## Computed energy above the bulk, layer spacing and minimum direct gap for sheets that contain hafnium

So we have 17 sheets that contain hafnium. For each, the table shows the energy above the bulk, layer spacing and minimum direct gap, calculated with PBE+D3(BJ). The code was VASP 6.6.1.

| crystal | form | energy above the bulk (J/m²) | layer spacing (Å) | minimum direct gap (eV) |
|---|---|---|---|---|
| ZrHfI2N2 | 3 layers | 0.36 | 10.41 | 1.826 |
| HfIN | 3 layers | 0.37 | 10.39 | 2.122 |
| Hf2BrN2Cl | 3 layers | 0.31 | 9.46 | 1.928 |
| ZrHfSeS5 | 2 layers | 0.40 | 9.06 | 0.910 |
| HfTi3N4Cl4 | 2 layers | 0.28 | 7.84 | 0.509 |
| LiHf2CuSe5 | 2 layers | 0.57 | 6.34 | 0.338 |
| HfTiAs2Br2 | 2 layers | 0.46 | 6.18 | 0.623 |
| Hf3TeS5 | 2 layers | 0.39 | 6.10 | 1.267 |
| HfSn3Se8 | 2 layers | 0.38 | 6.07 | 0.346 |
| Hf4Se5S3 | 2 layers | 0.45 | 6.03 | 0.555 |
| ZrHfP2Cl2 | 2 layers | 0.40 | 5.98 | 1.213 |
| HfSn3Se4S4 | 2 layers | 0.37 | 5.98 | 0.857 |
| HfCdCl6 | 2 layers | 0.18 | 5.93 | 3.744 |
| ZrHf4S10 | 2 layers | 0.42 | 5.78 | 1.114 |
| ZrHfS4 | 4 layers | 0.43 | 5.74 | 0.976 |
| HfPtS4 | 2 layers | 0.34 | 5.57 | 1.204 |
| HfPt3Se8 | 2 layers | 0.43 | 5.41 | 0.536 |

The layer spacing runs from 5.41 Å for HfPt3Se8 up to 10.41 Å for ZrHfI2N2. Compare the layer spacing with the energy above the bulk. There's no clear pattern in this table. Here's a pair worth a look. Layer spacing: 5.98 Å for ZrHfP2Cl2, 5.93 Å for HfCdCl6. Close. Energy above the bulk: 0.40 J/m² and 0.18 J/m². Not close.